# Crystals that contain oxygen: density, mean nearest-neighbour distance and band gap

For 7 crystals that contain oxygen, the table gives the density, mean nearest-neighbour distance and band gap as calculated with PBEsol in Quantum ESPRESSO 7.5. The mean atomic mass is not a calculated result but follows from the formula.

```
crystal             mean atomic mass (u)  density (g/cm³)  mean nearest-neighbour distance (Å)  band gap (eV)
CrO2 (rutile)                       28.0              5.0                                1.886          0.000
K3SbO4 (P-43n)                      37.9              3.1                                2.185          2.734
LaYScAlO6 (R3)                      39.6              5.4                                2.021          4.342
CaCu2O2 (I4_1/amd)                  39.8              5.2                                1.919          1.295
Ca2SeO (P4/mmm)                     43.8              3.6                                2.720          1.955
Zr4Al2CO (P-3m1)                    55.9              5.7                                2.437          0.000
Bi2O3 (Fdd2)                        93.2              9.5                                2.217          1.475
```

Crystals with a higher mean atomic mass mostly have a higher density as well. Ca2SeO and LaYScAlO6 are an exception. With 43.8 u against 39.6 u, Ca2SeO has the higher mean atomic mass, yet its density of 3.6 g/cm³ is lower than the 5.4 g/cm³ of LaYScAlO6. Although the atoms of Ca2SeO are heavier, its volume per atom of 20.161 Å³ against 12.283 Å³ for LaYScAlO6 more than makes up for it, so Ca2SeO is the less dense of the two. Bi2O3 has the highest density in the table, 9.5 g/cm³, and K3SbO4 the lowest density, 3.1 g/cm³.